Below are calculated maximum gap near the Fermi level and maximum atomic spin moment for 10 point defects in crystals that contain oxygen. Method: PBE, program: CP2K 2026.2. The geometries used here were relaxed with r2SCAN first.

```
crystal,crystal structure,defect,max. gap near the Fermi level (eV),max. spin moment of an atom (μB)
Mg2SiSnO6,R3,"Al-doped, cell of 40 atoms",3.671,0.1
Mg2SiGeO6,R3,"In-doped, cell of 40 atoms",3.890,0.1
Na2O,antifluorite,"Na vacancy, cell of 47 atoms",2.112,0.2
NaReO4,I4_1/a,"H interstitial, cell of 25 atoms",2.750,0.7
HfO2,I4_1/amd,"Hf vacancy, cell of 29 atoms",3.750,0.7
ZrHfGe2O8,I-4,"Ge vacancy (site 2 of 2), cell of 23 atoms",3.044,0.8
Mg2Zr3O8,P6_3mc,"Mg-on-Zr antisite, cell of 26 atoms",3.044,0.8
MgO,rock salt,"close pair of N dopants, cell of 32 atoms",3.174,0.9
SiO2,P4_12_12,"Si vacancy, cell of 23 atoms",4.325,0.9
Li4Nb3Mn3Te2O16,Cm,"Li vacancy (site 2 of 4), cell of 27 atoms",0.233,4.9
```

Maximum gap near the Fermi level and maximum atomic spin moment don't follow each other in any obvious way here. The 3 crystals that contain silicon have a mean maximum gap near the Fermi level of 3.962 eV, the others one of 2.587 eV.